### Computed outward shift of the neighbours, maximum shift of a host atom and gap between filled and empty levels, point defects in crystals that contain magnesium

Given: the outward shift of the neighbours, maximum shift of a host atom and gap between filled and empty levels of 11 point defects in crystals that contain magnesium, as calculated with PBEsol in the unnamed code.

| crystal | crystal structure | defect | mean outward shift of neighbours (Å) | max. shift of a host atom (Å) | gap between filled and empty levels (eV) |
|---|---|---|---|---|---|
| Mg2VGaP4 | I-4 | Ga vacancy, cell of 31 atoms | −0.672 | 1.4 | 0.00 |
| MgCd5Se6 | P3m1 | Cd vacancy (site 4 of 5), cell of 47 atoms | −0.205 | 0.3 | 0.00 |
| MgZn5Cd2O8 | P3m1 | Zn-on-Cd antisite (site 2 of 2), cell of 48 atoms | −0.189 | 0.3 | 0.04 |
| MgZn4Te2Se3 | Cm | Zn-on-Te antisite (next to 4 Zn), cell of 30 atoms | −0.166 | 0.8 | 0.54 |
| MgCdI4 | – | Mg-on-Cd antisite, sheet, cell of 36 atoms | −0.051 | 0.1 | 2.40 |
| Mg2Al3GaO8 | R-3m | O vacancy (next to 3 Al and 1 Mg), cell of 27 atoms | −0.039 | 0.2 | 2.04 |
| NaMgBO3 | C2/c | B vacancy, cell of 35 atoms | −0.030 | 0.6 | 0.26 |
| MgCdTe2 | R3m | Mg-on-Cd antisite, cell of 28 atoms | −0.022 | 0.0 | 1.43 |
| MgGa2GeN4 | I-4 | Ge-on-Mg antisite, cell of 32 atoms | 0.053 | 0.1 | 0.00 |
| MgSiO3 | R3c | Si-on-Mg antisite, cell of 40 atoms | 0.053 | 0.2 | 2.34 |
| MgZnHgTe3 | P3m1 | Hg-on-Zn antisite, cell of 24 atoms | 0.133 | 0.1 | 0.26 |

Of these, the Hg-on-Zn antisite in MgZnHgTe3 has the largest outward shift of the neighbours (0.133 Å) and the Ga vacancy in Mg2VGaP4 the smallest outward shift of the neighbours (−0.672 Å). As a tendency, the maximum shift of a host atom is smaller where the outward shift of the neighbours is larger. The tendency does not hold for the Si-on-Mg antisite in MgSiO3 against the Mg-on-Cd antisite in MgCdI4. With an outward shift of the neighbours of 0.053 Å against −0.051 Å, the Si-on-Mg antisite in MgSiO3 still has a maximum shift of a host atom of 0.2 Å, which is larger than the 0.1 Å of the Mg-on-Cd antisite in MgCdI4. Likewise, the Zn-on-Te antisite in MgZn4Te2Se3 has a larger outward shift of the neighbours than the Cd vacancy in MgCd5Se6, −0.166 Å compared with −0.205 Å, and still its maximum shift of a host atom is larger, 0.8 Å compared with 0.3 Å.